**A table of distance to the site's neighbours, maximum atomic spin moment and change in volume per atom for point defects in crystals that contain oxygen**

We calculated the distance to the site's neighbours, maximum atomic spin moment and change in volume per atom of 17 point defects in crystals that contain oxygen with PBE, using Quantum ESPRESSO 7.5. The results are shown in the table below.

| crystal | crystal structure | defect | mean distance to neighbours (Å) | max. spin moment of an atom (μB) | change in volume (%) |
|---|---|---|---|---|---|
| BaZrO3 | cubic perovskite | 8.33% As | 2.627 | 0.346 | 10.642 |
| NaAgN2O4 | Cm | 25% C | 1.238 | 0.139 | 4.561 |
| ScGaO3 | R3c | Hg-doped, cell of 40 atoms | 2.325 | 0.119 | 3.767 |
| Al4GeO8 | C2/m | 25% Zn | 1.927 | 0.335 | 3.720 |
| YAlO3 | R-3c | 16.7% N | 1.934 | 0.519 | 1.597 |
| Al2O3 | R3m | 4.76% N, −2% biaxial strain in the (0001) plane | 2.074 | 0.564 | 1.412 |
| ZrO2 | Ccce | 12.5% Y, +1.5% biaxial strain in the (110) plane | 2.276 | 0.074 | 1.140 |
| WO3 | P-42_1m | 8.33% N | 1.913 | 0.579 | 0.807 |
| LaHO | P4/nmm | N-doped, cell of 24 atoms | 2.468 | 0.579 | 0.663 |
| SrTiO3 | cubic perovskite | N-doped, cell of 40 atoms | 1.975 | 0.468 | 0.547 |
| AlGa2InO6 | R3 | Cd-doped, cell of 40 atoms | 2.271 | 0.109 | 0.475 |
| FeBO3 | R-3c | Mg-doped, cell of 40 atoms | 2.125 | 3.728 | -0.034 |
| Zn4SO3 | P-43m | N-doped, cell of 32 atoms | 1.985 | 0.326 | -0.059 |
| MgZn2O3 | Cm | Ni-doped, cell of 36 atoms | 1.997 | 1.505 | -0.117 |
| Y2O3 | Ia-3 | Mg-doped, cell of 40 atoms | 2.236 | 0.069 | -1.132 |
| Y2Si3N4O3 | P-42_1m | B-doped, cell of 48 atoms | 1.579 | 0.121 | -1.362 |
| ZrTiPb2O6 | I4mm | Au-doped, cell of 40 atoms | 2.201 | 0.338 | -1.646 |

The crystal with the largest change in volume per atom is BaZrO3 with 8.33% As (10.642 %), and the one with the smallest change in volume per atom is Au-doped ZrTiPb2O6 (-1.646 %). It is natural to ask whether the distance to the site's neighbours and the change in volume per atom are linked. For the crystals in this table, there is no clear sign that they are.